The table lists the surface energy, work function and band gap of 12 films with (001) faces that contain oxygen, all calculated with PBE in VASP 6.6.1.

| crystal | crystal structure | film | surface energy (J/m²) | work function (eV) | band gap (eV) |
|---|---|---|---|---|---|
| MnFeO2(001) | I4_1/amd | 4.5 Å | 0.4 | 3.5 | 0.00 |
| TiFe2O5(001) | Cmcm | 10.1 Å | 0.7 | 5.1 | 0.00 |
| Ti2O3(001) | Pnma | 4.1 Å | 1.7 | 3.7 | 0.00 |
| Zr3HfO8(001) | Immm | 3.5 Å | 1.8 | 5.7 | 0.00 |
| HfWO4(001) | P2_1 | 10.4 Å | 2.0 | 2.7 | 0.00 |
| YO(001) | rock salt | 14.5 Å | 0.7 | 3.1 | 0.00 |
| SnO2(001) | I4_1/amd | 5.2 Å | 1.4 | 6.3 | 0.00 |
| Sr2CuO3(001) | Immm | 12.7 Å | 0.6 | 2.2 | 0.00 |
| NiO(001) | rock salt | 6.3 Å | 0.6 | 4.4 | 0.00 |
| BaAgO2(001) | Cmcm | 6.6 Å | 0.6 | 3.6 | 0.00 |
| WO2(001) | P4_2/mnm | 6.8 Å | 1.5 | 4.0 | 0.00 |
| CdO(001) | rock salt | 7.2 Å | 0.5 | 5.0 | 0.00 |

Between the work function and the surface energy, no clear relation can be seen in these results. At 2.0 J/m², the surface energy of HfWO4(001) is the highest in the set. That of MnFeO2(001), 0.4 J/m², is the lowest.